For this report, the density of states near the Fermi level, work function and mean nearest-neighbour distance of 7 films that contain nickel were calculated with LDA using VASP, and the results are collected in the following table.

```
crystal          crystal structure                    film  DOS within 0.2 eV of the Fermi level (states/eV per atom)  work function (eV)  mean nearest-neighbour distance (Å)
NiRu(100)                     C2/m                  12.5 Å                                                       1.29               5.333                                2.503
NiIrRu2(110)                     –  8 Å, Ni at the surface                                                       1.43               5.196                                2.487
NiCu(001)                        –  8 Å, Cu at the surface                                                       1.23               5.020                                2.401
Fe2CoNi(110)                  Pmmm                   3.9 Å                                                       1.05               5.266                                2.318
NiGe(010)                     Pnma                   6.8 Å                                                       0.45               4.878                                2.297
TiCoNi2Si2(010)             Pmc2_1                  20.5 Å                                                       0.80               4.306                                2.276
LuNi2B2C(100)               I4/mmm                   6.8 Å                                                       0.47               4.583                                1.799
```

There is a tendency in the table for a larger work function to go together with a larger mean nearest-neighbour distance, even if not every crystal fits it. One exception can be seen when comparing Fe2CoNi(110) with NiIrRu2(110). Although Fe2CoNi(110) has the larger work function (5.266 eV against 5.196 eV), its mean nearest-neighbour distance of 2.318 Å is smaller than that of NiIrRu2(110), which is 2.487 Å. The two ends of the range of mean nearest-neighbour distance are NiRu(100), with the largest mean nearest-neighbour distance of 2.503 Å, and LuNi2B2C(100), with the smallest mean nearest-neighbour distance of 1.799 Å.